Calculated substitution energy and distance to the site's neighbours of tantalum-doped crystals

Values of substitution energy and distance to the site's neighbours are given for 9 tantalum-doped crystals. All were obtained from MACE-MPA-0 calculations performed with MACE.

| crystal | crystal structure | defect | substitution energy (eV) | mean distance to neighbours (Å) |
|---|---|---|---|---|
| Hf2SiSnO8 | I-4m2 | Ta-doped, cell of 24 atoms | 2.165 | 1.999 |
| Ti4Co4SbAs3 | P-43m | Ta-doped, cell of 24 atoms | 1.186 | 2.481 |
| NbWSi4 | C2/m | Ta-doped, cell of 36 atoms | 0.204 | 2.665 |
| NbIr | P4/mmm | Ta-doped, cell of 32 atoms | -0.210 | 2.843 |
| HfV2 | cubic Laves | Ta-doped, cell of 24 atoms | -0.254 | 2.597 |
| Ru7Mo | Cmm2 | Ta-doped, cell of 32 atoms | -0.456 | 2.744 |
| WMoSi4 | P2 | Ta-doped, cell of 36 atoms | -0.546 | 2.640 |
| W7Mo | C2/m | Ta-doped, cell of 24 atoms | -0.568 | 2.766 |
| InN | wurtzite | Ta-doped, cell of 36 atoms | -1.550 | 1.986 |

In this table the distance to the site's neighbours and the substitution energy show no clear relation. The substitution energy is highest for Ta-doped Hf2SiSnO8, at 2.165 eV, and lowest for Ta-doped InN, at -1.550 eV. The distance to the site's neighbours of Ta-doped Hf2SiSnO8 (1.999 Å) is close to that of Ta-doped InN (1.986 Å). Their substitution energy, however, differs clearly, at 2.165 eV and -1.550 eV. The pure elements serve as the reference for exchanged atoms in the defect energies, all defects being neutral.